# Elastic constant C44 and bulk modulus for a set of crystals that contain titanium

The table below lists the elastic constant C44 and bulk modulus of 16 crystals that contain titanium, calculated with SevenNet-0 in SevenNet. The column for mean atomic mass needs no calculation, since it follows from the chemical formula.

```
crystal	C44 (GPa)	bulk modulus (GPa)	mean atomic mass (u)
TiSiO4 (P-42_1m)	131.6	243.70	23.32
Ti3Nb2N5 (R-3m)	164.5	268.51	39.94
TiMoB2 (I4_1md)	100.6	256.42	41.36
Ti2AlBiO6 (R3)	41.3	148.17	42.77
BaTi2SnO6 (Fm-3m)	95.8	162.66	44.78
Sr2TiNbS6 (P4/mmm)	14.8	61.16	50.84
Ti4Ru2CN (P-3m1)	56.0	252.83	52.45
ScTiCo4 (F-43m)	57.5	162.35	54.76
TiAlCoRu (F-43m)	73.3	209.24	58.71
TiNbAl5Cu2Rh5 (P4mm)	37.7	156.95	65.52
Ti3Mo2 (R-3m)	29.4	172.98	67.10
Hf2Ti2TaN5 (R3m)	145.5	283.09	70.37
HfTiPb2O6 (P4/mmm)	75.0	170.68	73.68
TiNbAl2Ru4 (P4/mmm)	63.5	214.59	74.88
TiPtGe (half-Heusler)	27.4	140.80	105.19
TiTaW2 (F-43m)	30.3	234.22	149.12
```

At 283.09 GPa, the bulk modulus of Hf2Ti2TaN5 is the highest listed here. The lowest value, 61.16 GPa, is that of Sr2TiNbS6. Crystals with a higher bulk modulus mostly also have a higher elastic constant C44.

Ti4Ru2CN goes against this trend. Its bulk modulus is higher than that of BaTi2SnO6, 252.83 GPa against 162.66 GPa. Yet its elastic constant C44 is lower, 56.0 GPa against 95.8 GPa. The 3 crystals that contain nitrogen have a mean bulk modulus of 268.14 GPa, and the others one of 179.53 GPa.